### Calculated density of states near the Fermi level and work function for sheets that contain tellurium

This table covers 7 sheets that contain tellurium. Their density of states near the Fermi level and work function were calculated in VASP 6.6.1 at the r2SCAN level. Geometries were relaxed with r2SCAN+D3(BJ) before the runs reported here.

```
crystal             form  DOS within 0.2 eV of the Fermi level (states/eV per atom)  work function (eV)
TiTe2       single layer                                                        0.4               4.917
WTe2        single layer                                                        0.1               4.614
In2Te3      single layer                                                        0.3               5.601
PtTe            2 layers                                                        0.5               4.717
SnTeS           2 layers                                                        0.3               5.016
HfTe2           2 layers                                                        0.2               4.813
ZrHfTe2Se2  single layer                                                        0.1               4.998
```

With almost equal work functions, 5.016 eV for SnTeS and 4.998 eV for ZrHfTe2Se2, the two still differ clearly in density of states near the Fermi level: 0.3 states/eV per atom against 0.1 states/eV per atom. Comparing work function with density of states near the Fermi level across the table reveals no clear pattern.